Crystals that contain zirconium and their calculated density of states near the Fermi level, volume per atom and formation energy

The table below lists the density of states near the Fermi level, volume per atom and formation energy of 18 crystals that contain zirconium, calculated with revPBE in SIESTA.

```
crystal,structure,DOS within 0.2 eV of the Fermi level (states/eV per atom),volume per atom (Å³),formation energy (eV/atom)
ZrIr,CsCl type,0.93,18.11,-0.8009
ZrHfNbN3,Imm2,0.33,11.79,-1.5422
ZrTi2NiSi4,Pm,0.62,15.91,-0.5336
ZrTaNb2N4,R3m,0.43,11.26,-1.2231
ZrTi2PtSi4,Pm,0.57,16.25,-0.6036
ZrCu,Cm,1.05,17.89,-0.1071
ZrTaC2,P4/mmm,0.29,12.12,-0.8121
ZrTaC2,R-3m,0.29,12.14,-0.8581
ZrCu,R-3m,1.12,18.44,0.1922
Zr2ZnPt,P4mm,0.62,19.06,-0.6040
Zr5C2N3,C2/m,0.28,12.69,-1.5303
Zr2Nb2WC5,R-3m,0.32,11.89,-0.5978
ZrTiN2,R-3m,0.41,11.06,-1.7592
ZrHfN2,P4/mmm,0.32,12.13,-1.7996
ZrTaGe2,R-3m,0.55,19.72,-0.3040
Zr2GeSn,P3m1,0.75,24.92,0.0022
ZrWN2,R-3m,0.48,11.27,-0.8259
Zr2Nb2MoC5,R-3m,0.34,11.88,-0.6137
```

Crystals with a higher density of states near the Fermi level tend to have a higher formation energy as well, although the trend is not strict. One departure from the trend: ZrTiN2 has a higher density of states near the Fermi level than ZrTaC2 (P4/mmm) (0.41 states/eV per atom versus 0.29 states/eV per atom), while its formation energy is lower (−1.7592 eV/atom versus −0.8121 eV/atom). Averaged over the 5 crystals that contain carbon, the density of states near the Fermi level is 0.30 states/eV per atom. For the rest of the table the mean is 0.63 states/eV per atom. At the upper end of the density of states near the Fermi level values is ZrCu (R-3m) with 1.12 states/eV per atom. At the lower end is Zr5C2N3 with 0.28 states/eV per atom.